Bismuth-doped crystals that contain sulfur: maximum atomic spin moment, substitution energy and maximum gap near the Fermi level

Below are r2SCAN values of maximum atomic spin moment, substitution energy and maximum gap near the Fermi level for 16 bismuth-doped crystals that contain sulfur, obtained with VASP 6.6.1.

```
crystal       crystal structure                      defect  max. spin moment of an atom (μB)  substitution energy (eV)  max. gap near the Fermi level (eV)
ZnAlGaS4                    I-4  Bi-doped, cell of 35 atoms                              0.32                     3.469                               1.830
SiS2                      I-42d  Bi-doped, cell of 48 atoms                              0.14                     2.832                               1.797
Zn5Se2S3                  I-4m2  Bi-doped, cell of 50 atoms                              0.31                     3.564                               1.713
GeS2                       Fdd2  Bi-doped, cell of 36 atoms                              0.22                     1.501                               1.666
Zn2BeCd3S6                 P3m1  Bi-doped, cell of 36 atoms                              0.27                     2.853                               1.592
MnS                       I-4m2  Bi-doped, cell of 32 atoms                              4.28                     3.432                               1.562
NaLuS2                     R-3m  Bi-doped, cell of 28 atoms                              0.33                     4.928                               1.478
SnS2                      I-42d  Bi-doped, cell of 30 atoms                              0.15                     1.703                               1.325
AlGaTeS2                   Imm2  Bi-doped, cell of 30 atoms                              0.41                     1.229                               1.055
Rb2MnS2                    Ibam  Bi-doped, cell of 30 atoms                              4.36                     2.966                               0.898
BeCd3S4                   P-43m  Bi-doped, cell of 32 atoms                              0.29                     3.543                               0.834
Zn3TeSeS                   P3m1  Bi-doped, cell of 36 atoms                              0.29                     3.115                               0.785
Mg4ZnHgSe2S4                 Cm  Bi-doped, cell of 24 atoms                              0.34                     3.688                               0.519
Mg2InCuS4                 I-42m  Bi-doped, cell of 32 atoms                              0.27                     3.589                               0.473
Sc2S3                      Fddd  Bi-doped, cell of 40 atoms                              0.33                     4.084                               0.329
NaAlTeS                    Pmm2  Bi-doped, cell of 32 atoms                              0.33                     1.368                               0.262
```

The substitution energy ranges from 1.229 eV for Bi-doped AlGaTeS2 to 4.928 eV for Bi-doped NaLuS2. The substitution energy appears unrelated to the maximum atomic spin moment within this set. The mean substitution energy is 1.904 eV for the 3 crystals that contain tellurium and 3.242 eV for all others.